Crystals of four elements: bulk modulus and basal-plane Drude plasma energy

Here we look at 7 crystals of four elements. Their bulk modulus and basal-plane Drude plasma energy were calculated in VASP 6.6.1 with PBE+D3(BJ), and the table below shows the results.

```
crystal    structure  bulk modulus (GPa)  basal-plane Drude plasma energy (eV)
TaWSe2S2       P-6m2                  59                                   2.3
Sn2TeSeS2       P3m1                  35                                   2.9
NbWSe2S2        P3m1                  58                                   2.5
ZrWTeSe3        P3m1                  43                                   2.9
TiPtSe3S        P3m1                  50                                   2.0
Hf2TeSeS2       P3m1                  35                                   2.7
ReMoTe2S2       P3m1                  58                                   2.5
```

If we split the table into the 4 crystals that contain tellurium and the remaining ones, the mean basal-plane Drude plasma energy is 2.8 eV for the first group and 2.3 eV for the second. As a rule, though not without exceptions, the crystals whose bulk modulus is higher are those whose basal-plane Drude plasma energy is lower. Not every pair follows the trend. Compare NbWSe2S2 and TiPtSe3S: the bulk modulus is 58 GPa for NbWSe2S2 and 50 GPa for TiPtSe3S, while the basal-plane Drude plasma energy is 2.5 eV and 2.0 eV, so here the basal-plane Drude plasma energy is higher for the crystal whose bulk modulus is higher.